**Volume per atom and density of states near the Fermi level in a set of crystals that contain carbon**

Here we look at 8 crystals that contain carbon. Their volume per atom and density of states near the Fermi level were calculated with PBEsol in VASP and are given in the table.

```
crystal     structure  volume per atom (Å³)  DOS within 0.2 eV of the Fermi level (states/eV per atom)
NbC              P3m1                13.667                                                       0.77
NbCrC          P4/nmm                11.330                                                       0.55
ZrSi3Ge2C2       Pmm2                15.919                                                       0.35
HfTi3CN3         Amm2                10.019                                                       0.34
TaNbCN           R-3m                10.833                                                       0.29
Hf2Ti2WC5         R3m                10.865                                                       0.23
GaCN2        P6_3/mmc                10.754                                                       0.15
SiC         rock salt                 8.219                                                       0.14
```

Crystals with a higher density of states near the Fermi level mostly have a larger volume per atom as well. HfTi3CN3 and Hf2Ti2WC5 go against this. Although HfTi3CN3 has the higher density of states near the Fermi level of the two, 0.34 states/eV per atom against 0.23 states/eV per atom, its volume per atom is smaller, 10.019 Å³ against 10.865 Å³. Averaged over the 3 crystals that contain niobium, the density of states near the Fermi level is 0.54 states/eV per atom. For the rest it is 0.24 states/eV per atom. The highest density of states near the Fermi level belongs to NbC (0.77 states/eV per atom). The lowest density of states near the Fermi level belongs to SiC (0.14 states/eV per atom).